### Table of band gap, effective hole mass and effective electron mass for crystals of space group P2_1

This entry covers 6 crystals of space group P2_1. Their band gap, effective hole mass and effective electron mass come from r2SCAN calculations run in VASP. All calculations start from structures that had already been relaxed with PBEsol. Unlike the other columns, the mean atomic mass is not computed but simply read off from the formula.

| crystal | band gap (eV) | hole mass (mₑ) | mean atomic mass (u) | electron mass (mₑ) |
|---|---|---|---|---|
| Ba2SiGeO6 | 4.6 | 5.435 | 47.1 | 0.45 |
| YTaO4 | 3.6 | 1.897 | 55.6 | 1.43 |
| YAlInN3 | 2.5 | 1.892 | 45.5 | 0.39 |
| AlInBN3 | 2.8 | 0.953 | 32.4 | 0.38 |
| ScAlInN3 | 2.9 | 1.758 | 38.1 | 0.45 |
| Fe2SbAsS2 | 0.8 | 1.148 | 62.1 | 4.34 |

The largest effective electron mass belongs to Fe2SbAsS2, and the smallest to AlInBN3. Crystals with a larger effective electron mass mostly have a higher mean atomic mass as well. ScAlInN3 and YAlInN3 go against this: ScAlInN3 has an effective electron mass of 0.45 mₑ and YAlInN3 one of 0.39 mₑ, but the mean atomic mass is 38.1 u for ScAlInN3 and 45.5 u for YAlInN3, so that of ScAlInN3 is lower. Splitting the table helps here: 3 crystals contain indium, with a mean effective electron mass of 0.41 mₑ, against 2.07 mₑ for the others. Calculations of this kind do not show whether all of these crystals can actually be made, and some of them exist only on paper.